The values in the table come from PBE+D4 calculations in CP2K and give the effective hole mass, band gap and effective electron mass of 9 crystals that contain selenium. Before these calculations, the crystal structures are relaxed with PBEsol.

| crystal | structure | hole mass (mₑ) | band gap (eV) | electron mass (mₑ) |
|---|---|---|---|---|
| K4Se5S | Cm | 1.7 | 0.73 | 0.45 |
| NaLiSe2 | P6_3/mmc | 0.7 | 0.33 | 0.29 |
| Al2Cu2SeS3 | C2 | 0.6 | 1.46 | 0.19 |
| Mg3Zn5SeS7 | P3m1 | 0.4 | 1.73 | 0.19 |
| MgCd4Se4S | Imm2 | 0.3 | 0.94 | 0.10 |
| ZnSe | R3m | 0.2 | 1.33 | 0.10 |
| Zn4TeSe2S | Pm | 0.2 | 0.81 | 0.11 |
| Zn4Te2SeS | P1 | 0.2 | 1.00 | 0.11 |
| MgCd4Te2Se3 | R3m | 0.2 | 0.39 | 0.07 |

The effective electron mass ranges from 0.07 mₑ for MgCd4Te2Se3 to 0.45 mₑ for K4Se5S. In most cases, a crystal with a larger effective hole mass also has a larger effective electron mass. MgCd4Se4S and Zn4TeSe2S go against this tendency: MgCd4Se4S has the larger effective hole mass (0.3 mₑ against 0.2 mₑ), yet its effective electron mass is smaller (0.10 mₑ against 0.11 mₑ). The 3 crystals that contain tellurium have a mean effective electron mass of 0.10 mₑ, the others a mean of 0.22 mₑ.